# Point defects in crystals that contain phosphorus: distance to the site's neighbours, maximum gap near the Fermi level and change in volume per atom

The table below gives the distance to the site's neighbours, maximum gap near the Fermi level and change in volume per atom of 8 point defects in crystals that contain phosphorus. All values come from r2SCAN calculations carried out in VASP.

```json
[
  {"crystal": "Y2CdP2Br2", "crystal structure": "R3m", "defect": "25% Se", "mean distance to neighbours (Å)": 2.86, "max. gap near the Fermi level (eV)": 0.6, "change in volume (%)": -2.49},
  {"crystal": "Ga2InAs2P", "crystal structure": "Imm2", "defect": "25% S", "mean distance to neighbours (Å)": 2.52, "max. gap near the Fermi level (eV)": 0.7, "change in volume (%)": 1.26},
  {"crystal": "AlIn5As2P4", "crystal structure": "P3m1", "defect": "Te-doped, cell of 48 atoms", "mean distance to neighbours (Å)": 2.86, "max. gap near the Fermi level (eV)": 1.0, "change in volume (%)": 1.65},
  {"crystal": "BP", "crystal structure": "wurtzite", "defect": "4.17% Sn", "mean distance to neighbours (Å)": 2.35, "max. gap near the Fermi level (eV)": 1.0, "change in volume (%)": 3.88},
  {"crystal": "GaInP2", "crystal structure": "Cm", "defect": "12.5% Sn", "mean distance to neighbours (Å)": 2.57, "max. gap near the Fermi level (eV)": 1.2, "change in volume (%)": 0.91},
  {"crystal": "AlGa3P4", "crystal structure": "P-4m2", "defect": "Si-doped, cell of 32 atoms", "mean distance to neighbours (Å)": 2.39, "max. gap near the Fermi level (eV)": 1.5, "change in volume (%)": 0.52},
  {"crystal": "Al4AsP3", "crystal structure": "Pm", "defect": "S-doped, cell of 32 atoms", "mean distance to neighbours (Å)": 2.45, "max. gap near the Fermi level (eV)": 2.0, "change in volume (%)": -0.09},
  {"crystal": "LaYP2O8", "crystal structure": "I-4m2", "defect": "25% Ge", "mean distance to neighbours (Å)": 1.75, "max. gap near the Fermi level (eV)": 5.6, "change in volume (%)": 3.17}
]
```

Among these crystals, LaYP2O8 with 25% Ge has the largest maximum gap near the Fermi level, 5.6 eV, and Y2CdP2Br2 with 25% Se the smallest, 0.6 eV. A larger maximum gap near the Fermi level tends to go with a smaller distance to the site's neighbours in this table. One exception concerns S-doped Al4AsP3 and BP with 4.17% Sn: S-doped Al4AsP3 has the larger maximum gap near the Fermi level, 2.0 eV compared with 1.0 eV, but its distance to the site's neighbours, 2.45 Å, is larger than the 2.35 Å of BP with 4.17% Sn.